### Elastic constant C11 and basal-plane lattice thermal conductivity at 300 K calculated for crystals that contain selenium

Calculated values of elastic constant C11 and basal-plane lattice thermal conductivity at 300 K are given below for 7 crystals that contain selenium. All were obtained with PBEsol using VASP.

| crystal | C11 (GPa) | basal-plane lattice thermal conductivity at 300 K (W/(m K)) |
|---|---|---|
| Zn3SeS2 (I-4m2) | 126 | 19 |
| Zn3CdSeS3 (R3m) | 114 | 12 |
| MgZn2SeS2 (P3m1) | 107 | 14 |
| Mg2Zn2CdSe5 (I-4m2) | 87 | 8 |
| Cd3SeS2 (I-4m2) | 87 | 9 |
| InCuSe2 (I-42d) | 80 | 8 |
| MgHgSe2 (P-4m2) | 76 | 2 |

Crystals with a higher elastic constant C11 tend to have a higher basal-plane lattice thermal conductivity at 300 K as well. This tendency is not followed by Zn3CdSeS3 and MgZn2SeS2. Although Zn3CdSeS3 has the higher elastic constant C11 (114 GPa against 107 GPa), its basal-plane lattice thermal conductivity at 300 K is lower (12 W/(m K) against 14 W/(m K)). Averaged over the 4 crystals that contain sulfur, the basal-plane lattice thermal conductivity at 300 K is 14 W/(m K). For the other crystals the average is 6 W/(m K). Of all entries, the basal-plane lattice thermal conductivity at 300 K is highest for Zn3SeS2 (19 W/(m K)) and lowest for MgHgSe2 (2 W/(m K)).